Here are 7 crystals of space group P6_3mc with their maximum atomic spin moments. The values come from r2SCAN calculations run in the unnamed plane-wave code. For the geometries, I used structures that had already been relaxed with PBEsol, a different method. The mean atomic mass is taken from the formula, not from any of the calculations.

| crystal | mean atomic mass (u) | max. spin moment of an atom (μB) |
|---|---|---|
| K6MnO4 | 32.1 | 3.766 |
| Rb6MnO4 | 57.4 | 3.677 |
| CaFeSO | 36.0 | 3.090 |
| MnAg6O4 | 69.7 | 1.636 |
| HfFe4W | 97.6 | 2.384 |
| Li6MnO4 | 14.6 | 3.623 |
| Na6MnO4 | 23.4 | 3.766 |

The mean atomic mass and the maximum atomic spin moment tend to move in opposite directions here. Where the mean atomic mass is higher, the maximum atomic spin moment is usually smaller. It doesn't hold for K6MnO4 and Li6MnO4. With 32.1 u against 14.6 u, K6MnO4 has the higher mean atomic mass of the two, yet its maximum atomic spin moment (3.766 μB) is larger than that of Li6MnO4 (3.623 μB).